## Calculated band gap on the k-point mesh and maximum atomic spin moment for crystals that contain chromium

For 10 crystals that contain chromium, we calculated the band gap on the k-point mesh and maximum atomic spin moment with r2SCAN, using VASP. The results are given below. Prior to these calculations, the structures were relaxed with PBE+U. Zero stands for any gap under 0.1 eV. No calculation enters the mean atomic mass, which is fixed by the chemical formula.

```
crystal      structure  gap on the k-point mesh (eV)  max. spin moment of an atom (μB)  mean atomic mass (u)
Sr4Ti2CrO10     I4/mmm                          0.00                              2.01                 38.72
K2CrPd3O6         R-3m                          0.00                              2.77                 45.45
Sr5Cr2BiO10     I4/mmm                          0.00                              2.34                 50.61
Sc2Cr2O7      I4_1/amd                          0.00                              2.07                 27.81
Na2Cr3SnO8      P6_3mc                          0.24                              2.70                 32.05
VCrBeO4         P2_1/c                          0.79                              2.88                 25.14
NaCrSiO4         P2_13                          1.25                              2.78                 23.87
RbCrTe2O8         P321                          1.71                              2.83                 43.39
LiCrSiO4          Pnma                          2.19                              2.90                 21.57
Cs2LiCr3F12       R-3m                          2.29                              2.86                 36.48
```

Although their maximum atomic spin moment is almost equal, at 2.88 μB for VCrBeO4 and 2.90 μB for LiCrSiO4, the two differ clearly in band gap on the k-point mesh: 0.79 eV against 2.19 eV. The band gap on the k-point mesh mostly increases together with the maximum atomic spin moment. Compared with RbCrTe2O8, VCrBeO4 has a larger maximum atomic spin moment (2.88 μB against 2.83 μB) but a smaller band gap on the k-point mesh (0.79 eV against 1.71 eV), contrary to the trend. These calculations do not establish that every listed crystal can be made. Some are known only on paper.